Table of titanium-doped crystals that contain tellurium with gap between filled and empty levels and distance to the site's neighbours

For 7 titanium-doped crystals that contain tellurium I ran PBEsol calculations in the unnamed plane-wave code. The table gives the resulting gap between filled and empty levels and distance to the site's neighbours.

| crystal | crystal structure | defect | gap between filled and empty levels (eV) | mean distance to neighbours (Å) |
|---|---|---|---|---|
| Bi4Sb2Te9 | – | Ti-doped, sheet, cell of 30 atoms | 0.0 | 2.83 |
| ZnCuAgSnTe4 | I-4 | Ti-doped, cell of 32 atoms | 0.0 | 2.63 |
| KInTe2 | I4/mcm | Ti-doped, cell of 32 atoms | 0.0 | 2.68 |
| Mg2AlAgTe4 | I-42m | Ti-doped, cell of 40 atoms | 0.1 | 2.67 |
| ZnTe | zinc blende | Ti-doped, cell of 32 atoms | 0.2 | 2.71 |
| MgTe | wurtzite | Ti-doped, cell of 48 atoms | 0.6 | 2.76 |
| SrZrTeO6 | P312 | Ti-doped, cell of 54 atoms | 2.6 | 1.98 |

The distance to the site's neighbours does not track the gap between filled and empty levels here, as far as I can see.